Crystals of space group P4/mmm: calculated maximum atomic spin moments

The entries of the following table give the maximum atomic spin moments of 13 crystals of space group P4/mmm, as computed with LDA (VWN) in FLEUR. The geometries were taken from an earlier relaxation with PBEsol. The mean atomic mass listed in the table is obtained from the formula, not from the calculations.

| crystal | max. spin moment of an atom (μB) | mean atomic mass (u) |
|---|---|---|
| LaMnAg2 | 3.784 | 102 |
| Ba2NbRuO6 | 0.001 | 56 |
| MnNi6Sn | 2.882 | 66 |
| LaMnCu2 | 3.473 | 80 |
| LaMnAu2 | 3.794 | 147 |
| MnIr | 1.756 | 124 |
| Ga2Fe6C | 2.107 | 54 |
| MnCoPd6 | 3.778 | 94 |
| TiVCo4Sn2 | 0.903 | 71 |
| Mn6SiSnC2 | 0.902 | 50 |
| FeNiPd2 | 3.089 | 82 |
| FePt3 | 3.181 | 160 |
| CoSi | 0.287 | 44 |

The maximum atomic spin moment ranges from 0.001 μB for Ba2NbRuO6 to 3.794 μB for LaMnAu2. The mean atomic mass and the maximum atomic spin moment broadly rise together. Where the mean atomic mass is higher, the maximum atomic spin moment is usually larger too. Comparing MnIr with LaMnCu2 shows a departure from the tendency: MnIr has the higher mean atomic mass (124 u versus 80 u) but the smaller maximum atomic spin moment (1.756 μB versus 3.473 μB). The same kind of departure appears for FePt3 and LaMnAg2. The mean atomic mass is higher for FePt3 than for LaMnAg2 (160 u and 102 u), and yet the maximum atomic spin moment of FePt3 is smaller (3.181 μB, compared with 3.784 μB). Averaged over the 3 crystals that contain lanthanum, the maximum atomic spin moment is 3.684 μB, compared with 1.889 μB for the others. For LaMnCu2 3.473 μB, LaMnAg2 3.784 μB, LaMnAu2 3.794 μB, each step down the group of the varying element raises the maximum atomic spin moment.